For this exercise we take 20 antimony-doped crystals and tabulate their distance to the site's neighbours and change in volume per atom, values that were calculated with SevenNet-0 using SevenNet.

```
crystal     crystal structure                      defect  mean distance to neighbours (Å)  change in volume (%)
Bi2SiO5                Cmc2_1  Sb-doped, cell of 32 atoms                           2.0083                 5.615
KLaRu2O6                 Amm2  Sb-doped, cell of 30 atoms                           2.0395                 1.612
Cd2SnO4                  Pbam  Sb-doped, cell of 28 atoms                           2.0552                 0.444
Si5GeN8                  R-3m  Sb-doped, cell of 28 atoms                           2.0891                 4.811
SiGe5Sn3C9               P31m  Sb-doped, cell of 36 atoms                           2.1028                -0.295
Si7C                       R3  Sb-doped, cell of 32 atoms                           2.2045                 3.248
WN                   wurtzite  Sb-doped, cell of 36 atoms                           2.3108                 1.289
ZnS                    P6_3mc  Sb-doped, cell of 48 atoms                           2.5567                 1.728
Si2Ge3Sn                 P3m1  Sb-doped, cell of 24 atoms                           2.6171                 2.088
MgZn2HgS4                P3m1  Sb-doped, cell of 32 atoms                           2.6703                 2.426
Fe3Ge              Cu3Au type  Sb-doped, cell of 32 atoms                           2.6750                 1.817
MnAlGe                 P4/nmm  Sb-doped, cell of 24 atoms                           2.7497                 1.689
MgCdTe2                 P-4m2  Sb-doped, cell of 32 atoms                           2.7805                 0.159
Pt                        fcc  Sb-doped, cell of 27 atoms                           2.8458                 1.127
SiGe4Sn5                  R3m  Sb-doped, cell of 30 atoms                           2.8990                 0.670
Li2Mg3As2S             P4/mmm  Sb-doped, cell of 32 atoms                           2.9133                 2.163
CdTe              zinc blende  Sb-doped, cell of 32 atoms                           3.0210                 1.086
AgBiTe2                  R-3m  Sb-doped, cell of 28 atoms                           3.0485                -0.263
Ca2Mg3Si                 R-3m  Sb-doped, cell of 24 atoms                           3.0684                 1.301
Na3P                 P6_3/mmc  Sb-doped, cell of 24 atoms                           3.1978                 3.941
```

If we compare the change in volume per atom with the distance to the site's neighbours, no clear pattern emerges from these crystals. Of all the crystals in the table, Sb-doped Bi2SiO5 has the largest change in volume per atom, 5.615 %, and Sb-doped SiGe5Sn3C9 the smallest, -0.295 %.